The table below lists the band gap on the k-point mesh, net spin moment per atom and volume per atom of 12 crystals of space group R-3m, as calculated with PBE+U in VASP. Gaps under 0.1 eV are given as zero.

```
crystal      gap on the k-point mesh (eV)  net moment per atom (μB)  volume per atom (Å³)
K2NiS2O6                              3.7                      0.00                  14.0
Gd2Al6AuSi4                           0.0                      1.11                  20.1
Eu4ZrAl15                             0.0                      0.00                  20.2
GdCd2Co9                              0.0                      0.52                  13.9
Mn2CrFe3O8                            1.6                      0.57                  11.4
Ca5HfMn4O15                           1.1                      0.00                  11.4
CrNi5O8                               0.0                      0.71                  10.4
Cr4PbO8                               0.0                      0.77                  13.9
Li3ZnNi4O8                            0.0                      0.31                   8.9
Cs2KVF6                               2.6                      0.20                  19.7
Nb4Co3O12F2                           1.9                      0.14                  13.2
Gd5Fe2B6                              0.0                      2.71                  15.5
```

For this set, the net spin moment per atom and the volume per atom appear to be unrelated. Separating the 7 crystals that contain oxygen from the others gives mean volumes per atom of 11.9 Å³ and 17.9 Å³, respectively. The volume per atom ranges from 8.9 Å³ for Li3ZnNi4O8 to 20.2 Å³ for Eu4ZrAl15.